# Density of states near the Fermi level and Fermi velocity of crystals of two elements

The table lists the density of states near the Fermi level and Fermi velocity of 19 crystals of two elements, as calculated with LAK in VASP. All crystal structures had first been relaxed with PBEsol before the values were calculated. No calculation is required for the mean atomic mass, which is determined by the formula.

```
crystal    structure  mean atomic mass (u)  DOS within 0.2 eV of the Fermi level (states/eV per atom)  mean Fermi velocity (×10⁵ m/s)
Lu2Y            R-3m                 146.3                                                        1.5                           2.656
MnMo       CsCl type                  75.4                                                        1.0                           4.768
Al2Mo         I4/mmm                  50.0                                                        0.8                           3.387
CoPt         WC type                 127.0                                                        0.8                           4.384
TaAl2         I4/mmm                  78.3                                                        0.7                           5.239
MnCo3           Pmmm                  57.9                                                        0.6                           3.549
Ti2Ag         I4/mmm                  67.9                                                        0.6                           3.889
CoGe     zinc blende                  65.8                                                        0.5                           5.431
Ge3Sn          Fm-3m                  84.1                                                        0.5                          12.477
MnNi2         I4/mmm                  57.4                                                        0.5                           5.006
CuMo          P4/nmm                  79.7                                                        0.5                           4.625
Ti2Cd         I4/mmm                  69.4                                                        0.5                           3.043
AlW             Cmmm                 105.4                                                        0.4                           7.348
W2Mo          I4/mmm                 154.5                                                        0.4                           7.828
WC              Cmcm                  97.9                                                        0.4                           7.702
FeCo       CsCl type                  57.4                                                        0.3                           7.393
Cu3Au     Cu3Au type                  96.9                                                        0.3                           9.051
Si3C            Fmm2                  24.1                                                        0.2                           5.804
AlCu          P4/nmm                  45.3                                                        0.2                           9.999
```

The Fermi velocity ranges from 2.656 ×10⁵ m/s for Lu2Y to 12.477 ×10⁵ m/s for Ge3Sn. Where the Fermi velocity is higher, the density of states near the Fermi level is, as a rule, lower. Against this trend, the density of states near the Fermi level of Ge3Sn (0.5 states/eV per atom) is higher than that of Si3C (0.2 states/eV per atom), even though the Fermi velocity of Ge3Sn (12.477 ×10⁵ m/s) is higher than that of Si3C (5.804 ×10⁵ m/s).